**Density of states near the Fermi level, defect formation energy and maximum shift of a host atom of point defects in crystals that contain indium, calculated**

Calculated values of density of states near the Fermi level, defect formation energy and maximum shift of a host atom follow for 8 point defects in crystals that contain indium. Method: PBEsol. Program: VASP 6.6.1.

| crystal | crystal structure | defect | DOS within 0.4 eV of the Fermi level (states/eV per atom) | defect formation energy (eV) | max. shift of a host atom (Å) |
|---|---|---|---|---|---|
| Mg4InSb | R-3m | Mg-on-In antisite, cell of 24 atoms | 0.3 | 1.364 | 0.03 |
| In3Bi2Sb | Pmm2 | In interstitial, cell of 25 atoms | 0.4 | 1.034 | 1.59 |
| Mg5In | P-62m | In-on-Mg antisite (next to 2 In and 10 Mg), cell of 36 atoms | 0.4 | 0.202 | 0.07 |
| In2SbP | P3m1 | P-on-Sb antisite, cell of 36 atoms | 0.1 | −0.374 | 0.21 |
| In7Bi | P-6m2 | In vacancy (site 2 of 3), cell of 23 atoms | 0.5 | 0.398 | 0.13 |
| KIn9Ni2 | P6/mmm | Ni vacancy, cell of 23 atoms | 0.4 | 0.761 | 0.17 |
| ZrTiInC | P-6m2 | N interstitial, cell of 33 atoms | 0.4 | −0.226 | 0.42 |
| Ga2InSb2As | P3m1 | As interstitial, cell of 25 atoms | 0.2 | 1.814 | 1.48 |

The In vacancy in In7Bi has the highest density of states near the Fermi level in the table, at 0.5 states/eV per atom. The P-on-Sb antisite in In2SbP has the lowest, at 0.1 states/eV per atom. In this table the density of states near the Fermi level and the maximum shift of a host atom show no clear relation.

Note on defects: neutral charge, with atoms exchanged with the pure elements.